# Data memo: defect formation energy, maximum shift of a host atom, outward shift of the neighbours and density of states near the Fermi level of aluminium vacancies

The table lists the defect formation energy, maximum shift of a host atom, outward shift of the neighbours and density of states near the Fermi level of 11 aluminium vacancies, calculated with PBEsol in the unnamed plane-wave code.

<table>
<tr><th>crystal</th><th>crystal structure</th><th>defect</th><th>defect formation energy (eV)</th><th>max. shift of a host atom (Å)</th><th>mean outward shift of neighbours (Å)</th><th>DOS within 0.4 eV of the Fermi level (states/eV per atom)</th></tr>
<tr><td>Al6Co3NiRu2</td><td>Pmmm</td><td>Al vacancy (next to 6 Al, 4 Co and 4 Ru), cell of 23 atoms</td><td>4.271</td><td>0.070</td><td>−0.029</td><td>0.70</td></tr>
<tr><td>TiAl6Mo</td><td>C2/m</td><td>Al vacancy (next to 8 Al, 3 Mo and 1 Ti), cell of 23 atoms</td><td>2.088</td><td>0.222</td><td>−0.056</td><td>0.42</td></tr>
<tr><td>AlB2AsP2</td><td>Cm</td><td>Al vacancy, +3% biaxial strain in the (10-10) plane, cell of 23 atoms</td><td>−0.776</td><td>0.461</td><td>−0.247</td><td>0.16</td></tr>
<tr><td>TiNbAl6</td><td>C2/m</td><td>Al vacancy (next to 8 Al, 3 Nb and 1 Ti), cell of 23 atoms</td><td>2.869</td><td>0.160</td><td>−0.046</td><td>0.51</td></tr>
<tr><td>AlCo</td><td>CsCl type</td><td>Al vacancy, cell of 31 atoms</td><td>3.412</td><td>0.038</td><td>−0.012</td><td>0.41</td></tr>
<tr><td>Ca2Al3As3</td><td>P4mm</td><td>Al vacancy (10-fold site), cell of 31 atoms</td><td>0.662</td><td>0.498</td><td>0.053</td><td>0.30</td></tr>
<tr><td>Al5Ni3</td><td>C2/m</td><td>Al vacancy (next to 7 Al and 5 Ni), cell of 31 atoms</td><td>1.316</td><td>0.850</td><td>−0.043</td><td>0.42</td></tr>
<tr><td>TaNbAl6</td><td>Cmmm</td><td>Al vacancy (site 1 of 3), cell of 31 atoms</td><td>2.284</td><td>0.061</td><td>−0.028</td><td>0.30</td></tr>
<tr><td>Zr5Al2C3</td><td>R-3m</td><td>Al vacancy, cell of 29 atoms</td><td>2.650</td><td>0.055</td><td>−0.001</td><td>0.43</td></tr>
<tr><td>HfNbAlC</td><td>P-3m1</td><td>Al vacancy, cell of 31 atoms</td><td>3.233</td><td>0.088</td><td>−0.011</td><td>0.45</td></tr>
<tr><td>AlP</td><td>NiAs type</td><td>Al vacancy, cell of 71 atoms</td><td>1.840</td><td>0.203</td><td>0.039</td><td>0.28</td></tr>
</table>

Most crystals with a larger maximum shift of a host atom show a lower defect formation energy. The tendency does not hold for the Al vacancy in Al6Co3NiRu2 and the Al vacancy in Zr5Al2C3. Although the Al vacancy in Al6Co3NiRu2 has the larger maximum shift of a host atom, 0.070 Å against 0.055 Å, its defect formation energy of 4.271 eV is higher than the 2.650 eV of the Al vacancy in Zr5Al2C3.

The Al vacancy in TiNbAl6 also runs against the tendency. Its maximum shift of a host atom is larger than that of the Al vacancy in TaNbAl6 (0.160 Å against 0.061 Å), yet its defect formation energy is higher than that of the Al vacancy in TaNbAl6 (2.869 eV against 2.284 eV). The extremes of maximum shift of a host atom are 0.850 Å for the Al vacancy in Al5Ni3 and 0.038 Å for the Al vacancy in AlCo.